Here are 21 crystals with the wurtzite structure. For each I give the lattice parameter c, density and volume per atom as I calculated them at the HSE06 level with VASP 6.6.1.

```
crystal	c (Å)	density (g/cm³)	volume per atom (Å³)
ZrS	8.022	4.8	21.4
HgTe	7.612	7.7	35.4
CdTe	7.597	5.6	35.3
InSb	7.589	5.6	35.0
HgSe	7.153	7.8	29.6
CdSe	7.090	5.5	29.0
InAs	7.072	5.5	28.4
HgS	6.839	7.4	26.1
MgSe	6.806	3.3	26.3
GaAs	6.593	5.3	22.9
MnS	6.491	3.1	23.0
MgS	6.445	2.1	22.6
ZnS	6.281	4.0	20.0
CdO	5.729	6.5	16.5
HgO	5.727	10.2	17.7
InN	5.701	6.9	15.5
GeC	5.286	5.9	11.8
ZnO	5.236	5.6	12.0
MgO	5.048	2.8	11.8
SiC	5.034	3.2	10.3
BeO	4.363	3.0	6.8
```

The volume per atom ranges from 6.8 Å³ for BeO up to 35.4 Å³ for HgTe. Where the lattice parameter c is larger, the volume per atom is mostly larger as well. ZrS and InAs don't fit the trend. Although ZrS has the larger lattice parameter c (8.022 Å versus 7.072 Å), its volume per atom is smaller: 21.4 Å³ against 28.4 Å³. If I take only the 5 crystals that contain oxygen, the volume per atom averages 13.0 Å³. The others average 24.5 Å³. In HgO 17.7 Å³, HgS 26.1 Å³, HgSe 29.6 Å³, HgTe 35.4 Å³, each step down the group gives a larger value of volume per atom.